## Calculated density, mean nearest-neighbour distance and formation energy of crystals that contain tellurium

We calculate the density, mean nearest-neighbour distance and formation energy of 19 crystals that contain tellurium. We use PBEsol and run the calculations in VASP. The table below shows the results. We list the mean atomic mass for comparison. It comes from the formula, not from the calculations.

<table>
<tr><th>crystal</th><th>mean atomic mass (u)</th><th>density (g/cm³)</th><th>mean nearest-neighbour distance (Å)</th><th>formation energy (eV/atom)</th></tr>
<tr><td>Cs2TeICl5 (I4mm)</td><td>78</td><td>3.77</td><td>2.854</td><td>−1.31</td></tr>
<tr><td>Ti2TeS3 (R-3m)</td><td>53</td><td>4.36</td><td>2.464</td><td>−1.16</td></tr>
<tr><td>Mg7HgTe2S6 (P3m1)</td><td>51</td><td>3.36</td><td>2.492</td><td>−1.07</td></tr>
<tr><td>Li2AlInTe4 (I-4)</td><td>83</td><td>4.47</td><td>2.673</td><td>−0.62</td></tr>
<tr><td>Mg2Zn3Te5 (Imm2)</td><td>88</td><td>4.88</td><td>2.662</td><td>−0.55</td></tr>
<tr><td>CsInTe3 (P2_1/c)</td><td>126</td><td>5.16</td><td>2.996</td><td>−0.53</td></tr>
<tr><td>Cd5Te3SeS (Pm)</td><td>106</td><td>5.66</td><td>2.671</td><td>−0.43</td></tr>
<tr><td>In4TeSeS2 (Fmm2)</td><td>91</td><td>5.66</td><td>2.768</td><td>−0.36</td></tr>
<tr><td>PbTe (NiAs type)</td><td>167</td><td>8.18</td><td>3.243</td><td>−0.33</td></tr>
<tr><td>GaIn6Te6Se (R3m)</td><td>115</td><td>6.81</td><td>3.014</td><td>−0.29</td></tr>
<tr><td>InAgTeS (R3m)</td><td>96</td><td>7.04</td><td>2.758</td><td>−0.23</td></tr>
<tr><td>ZnCd3Te4 (Cmmm)</td><td>114</td><td>7.18</td><td>2.833</td><td>−0.23</td></tr>
<tr><td>Ge4TeSe2S (Pmm2)</td><td>76</td><td>5.61</td><td>2.654</td><td>−0.18</td></tr>
<tr><td>AlHgBiTe4 (I-4)</td><td>135</td><td>6.56</td><td>2.730</td><td>−0.17</td></tr>
<tr><td>Ge2SnTe3 (P4/mmm)</td><td>108</td><td>6.47</td><td>2.979</td><td>−0.13</td></tr>
<tr><td>CdAu2SnTe4 (I-42m)</td><td>142</td><td>7.26</td><td>2.732</td><td>−0.12</td></tr>
<tr><td>Sb2As2Te5Se (Cm)</td><td>111</td><td>6.47</td><td>2.832</td><td>−0.07</td></tr>
<tr><td>Bi2SbTe3 (P-3m1)</td><td>154</td><td>8.19</td><td>3.163</td><td>−0.06</td></tr>
<tr><td>SnAs2Te4 (I-4m2)</td><td>111</td><td>6.35</td><td>2.878</td><td>0.04</td></tr>
</table>

As a rule, a higher mean atomic mass comes with a larger mean nearest-neighbour distance. The rule is a tendency, not a law. An exception is CdAu2SnTe4 against Ge2SnTe3: CdAu2SnTe4 has the higher mean atomic mass of the two (142 u against 108 u), yet its mean nearest-neighbour distance of 2.732 Å is smaller than that of Ge2SnTe3 (2.979 Å). AlHgBiTe4 and Cs2TeICl5 also break the trend. AlHgBiTe4 has the higher mean atomic mass, 135 u against 78 u. Yet its mean nearest-neighbour distance is smaller than that of Cs2TeICl5, 2.730 Å against 2.854 Å.